# Values of mean nearest-neighbour distance, maximum atomic spin moment and formation energy calculated for crystals that contain gold

The 8 crystals that contain gold in the table were treated with LDA in VASP, and their mean nearest-neighbour distance, maximum atomic spin moment and formation energy are given as calculated. The mean atomic mass is not a calculated result but follows directly from the chemical formula.

| crystal | structure | mean nearest-neighbour distance (Å) | max. spin moment of an atom (μB) | formation energy (eV/atom) | mean atomic mass (u) |
|---|---|---|---|---|---|
| Mn6ZnAuN2 | P4/mmm | 2.0177 | 2.781 | -0.31 | 62 |
| FeAuC2O6 | R-3 | 1.4668 | 3.785 | -1.19 | 37 |
| Fe3Ni3Au2 | P2/m | 2.5345 | 2.640 | 0.16 | 92 |
| ZnCo2Au | C2/m | 2.5033 | 1.356 | 0.14 | 95 |
| Fe3Au5 | P2/m | 2.6438 | 2.734 | 0.25 | 144 |
| Ni3Au | Cu3Au type | 2.5504 | 0.496 | 0.08 | 93 |
| Fe3NiAu4 | P2/m | 2.5702 | 2.678 | 0.20 | 127 |
| VAuC2O6 | R-3 | 1.4693 | 1.802 | -1.46 | 37 |

The formation energy ranges from -1.46 eV/atom for VAuC2O6 to 0.25 eV/atom for Fe3Au5. Ordered by formation energy, the crystals fall roughly into the same order of mean atomic mass. One departure from this trend concerns Fe3Ni3Au2 and ZnCo2Au. Although the formation energy of Fe3Ni3Au2 is higher (0.16 eV/atom versus 0.14 eV/atom), its mean atomic mass is lower (92 u versus 95 u).